# Calculated band gap and formation energy for crystals that contain titanium

This table contains calculated values of the band gap and formation energy for 11 crystals that contain titanium. The calculations were made with PBEsol in ABINIT.

<table>
<tr><th>crystal</th><th>band gap (eV)</th><th>formation energy (eV/atom)</th></tr>
<tr><td>Hf2TiO6 (P-3m1)</td><td>1.89</td><td>-3.3226</td></tr>
<tr><td>BaSrTi2O6 (Amm2)</td><td>1.85</td><td>-3.2400</td></tr>
<tr><td>HfTiGe2O8 (Pm)</td><td>3.50</td><td>-2.4273</td></tr>
<tr><td>CdTiO3 (R-3)</td><td>3.04</td><td>-2.3560</td></tr>
<tr><td>Zr3HfTi2N6 (P-3m1)</td><td>0.00</td><td>-1.9331</td></tr>
<tr><td>TiNbVN3 (P3m1)</td><td>0.00</td><td>-1.4537</td></tr>
<tr><td>Ti4CoIr3Sb4 (P-43m)</td><td>0.88</td><td>-0.7652</td></tr>
<tr><td>TiTaAlC (P6_3mc)</td><td>0.00</td><td>-0.7211</td></tr>
<tr><td>TiNbAlC (P-6m2)</td><td>0.00</td><td>-0.6759</td></tr>
<tr><td>Ti3VSi3Ge (Pm)</td><td>0.00</td><td>-0.5122</td></tr>
<tr><td>TiSb (zinc blende)</td><td>0.00</td><td>0.3097</td></tr>
</table>

Crystals with a larger band gap tend to have a lower formation energy. This does not hold for HfTiGe2O8 and Hf2TiO6. The band gap of HfTiGe2O8 is larger, 3.50 eV against 1.89 eV, while its formation energy is higher, -2.4273 eV/atom against -3.3226 eV/atom.